For 12 cadmium-doped crystals, the maximum gap near the Fermi level and substitution energy were calculated with r2SCAN using VASP. The results are given in the table.

| crystal | crystal structure | defect | max. gap near the Fermi level (eV) | substitution energy (eV) |
|---|---|---|---|---|
| GaInAs2 | R3m | Cd-doped, cell of 28 atoms | 0.230 | 0.9 |
| ZnInAsSe | R3m | Cd-doped, cell of 28 atoms | 0.597 | 0.0 |
| PbTe | rock salt | Cd-doped, cell of 32 atoms | 0.715 | 0.4 |
| GaIn2P3 | P3m1 | Cd-doped, cell of 24 atoms | 0.849 | 1.1 |
| Li2Mg2BiAs | P-4m2 | Cd-doped, cell of 24 atoms | 0.866 | 0.8 |
| Al3Ga2In3N8 | P3m1 | Cd-doped, cell of 48 atoms | 0.909 | 3.3 |
| Al2InN3 | P3m1 | Cd-doped, cell of 36 atoms | 0.917 | 5.3 |
| Al3Ga4As7 | R3m | Cd-doped, cell of 42 atoms | 0.969 | 1.7 |
| RbLi2H3 | P-3m1 | Cd-doped, cell of 24 atoms | 2.147 | 2.1 |
| AlGa5N6 | P3m1 | Cd-doped, cell of 48 atoms | 2.156 | 4.2 |
| Mg2SeS | R3m | Cd-doped, cell of 28 atoms | 3.199 | 1.6 |
| LaGaO3 | R-3c | Cd-doped, cell of 30 atoms | 3.849 | 4.8 |

The largest maximum gap near the Fermi level in the table is found for Cd-doped LaGaO3, with 3.849 eV. The smallest maximum gap near the Fermi level is that of Cd-doped GaInAs2, with 0.230 eV. A larger maximum gap near the Fermi level is mostly accompanied by a higher substitution energy in this table. Although the maximum gap near the Fermi level of Cd-doped Mg2SeS (3.199 eV) is larger than that of Cd-doped Al2InN3 (0.917 eV), the substitution energy of Cd-doped Mg2SeS (1.6 eV) is lower than that of Cd-doped Al2InN3 (5.3 eV). Cd-doped PbTe and Cd-doped GaInAs2 also depart from the trend. Cd-doped PbTe has the larger maximum gap near the Fermi level (0.715 eV against 0.230 eV) but the lower substitution energy (0.4 eV against 0.9 eV).